### Mean nearest-neighbour distance and surface energy for films that contain germanium

The table below lists the mean nearest-neighbour distance and surface energy of 13 films that contain germanium, calculated with SevenNet-l3i5 in SevenNet.

```
crystal            crystal structure   film  mean nearest-neighbour distance (Å)  surface energy (J/m²)
MgAg2GeTe4(100)                I-42m  6.3 Å                                 2.68                   0.15
Ge5Te3SeS(010)                    Cm  4.1 Å                                 2.60                   0.17
GeSnTeSe(11-20)                  R3m  6.3 Å                                 2.70                   0.33
PdGe(010)                       Pnma  3.6 Å                                 2.55                   0.57
CoNiSiGe(100)                   P2_1  9.1 Å                                 2.34                   0.71
LaCu2Ge2(100)                 I4/mmm  4.2 Å                                 2.57                   1.12
TaGe2(0001)                   P6_222  4.5 Å                                 2.68                   1.31
Co4SiGe3(010)                     Cm  7.3 Å                                 2.29                   1.34
Mn2CoIrGe2(11-20)              P-6m2  4.1 Å                                 2.49                   1.52
Ge2N2O(010)                   Cmc2_1  5.8 Å                                 1.77                   1.58
Ti2Ni2SiGe(100)               Pmn2_1  3.7 Å                                 2.37                   1.70
NiRuGe2(010)                  Pmn2_1  5.7 Å                                 2.43                   1.71
Ge2SiN4(010)                  P2_1/m  6.1 Å                                 1.73                   2.10
```

The mean nearest-neighbour distance and the surface energy broadly move in opposite directions. Crystals with a larger mean nearest-neighbour distance mostly have a lower surface energy. This does not hold for TaGe2(0001) and PdGe(010). Although the mean nearest-neighbour distance of TaGe2(0001) is larger (2.68 Å compared with 2.55 Å), its surface energy is higher (1.31 J/m² compared with 0.57 J/m²).

CoNiSiGe(100) and Ti2Ni2SiGe(100) are practically equal in mean nearest-neighbour distance (2.34 Å, 2.37 Å) yet differ clearly in surface energy (0.71 J/m², 1.70 J/m²). Ge2SiN4(010) shows the smallest mean nearest-neighbour distance (1.73 Å), and GeSnTeSe(11-20) the largest (2.70 Å).